**Point defects in crystals that contain sodium: maximum atomic spin moment and maximum gap near the Fermi level**

Using SIESTA with PBE, we computed the maximum atomic spin moment and maximum gap near the Fermi level of 8 point defects in crystals that contain sodium. The table gives the values. We did not relax the structures again. They had been relaxed earlier with r2SCAN.

```
crystal,crystal structure,defect,max. spin moment of an atom (μB),max. gap near the Fermi level (eV)
Na2LiRh3O6,C2/m,"Na vacancy, cell of 35 atoms",0.10,1.24
RbNaF2,R-3m,"F vacancy, cell of 27 atoms",0.12,4.70
NaH,rock salt,"Sn-doped, cell of 32 atoms",0.29,1.90
BaNa2S2,P-3m1,"P-doped, cell of 30 atoms",0.64,2.34
Rb2NaYF6,Fm-3m,"Zr-doped, cell of 40 atoms",0.69,6.73
Cs2NaYF6,Fm-3m,"Zr-doped, cell of 40 atoms",0.79,6.82
Na2SeO4,Fddd,"Se vacancy, cell of 27 atoms",1.47,2.00
NaCrSe2,R-3m,"Mg-doped, cell of 28 atoms",3.16,0.73
```

At the top of the range for maximum atomic spin moment was Mg-doped NaCrSe2 with 3.16 μB. At the bottom was the Na vacancy in Na2LiRh3O6 with 0.10 μB. We found no clear connection between the maximum atomic spin moment and the maximum gap near the Fermi level of these crystals.